The table lists the calculated mean nearest-neighbour distance and maximum atomic spin moment of 8 sheets that contain copper. All values were obtained with PBE in VASP.

```
crystal,mean nearest-neighbour distance (Å),max. spin moment of an atom (μB)
Cu2ReBr6,2.3947,2.195
ZnCuPCl,2.3057,0.193
CdCuBr4,2.6006,0.448
Mg3CuCl8,2.4620,0.527
CuCl2,2.2820,0.490
MnCu2Br6,2.3726,3.361
CuF2,1.9303,0.698
CoCuTeSe,2.4396,1.802
```

Of the crystals listed, CdCuBr4 has the largest mean nearest-neighbour distance (2.6006 Å) and CuF2 the smallest mean nearest-neighbour distance (1.9303 Å). When the crystals are compared by mean nearest-neighbour distance, no consistent trend in the maximum atomic spin moment is observed. A similar mean nearest-neighbour distance does not imply a similar maximum atomic spin moment, as the comparison of Mg3CuCl8 (2.4620 Å, 0.527 μB) with CoCuTeSe (2.4396 Å, 1.802 μB) shows.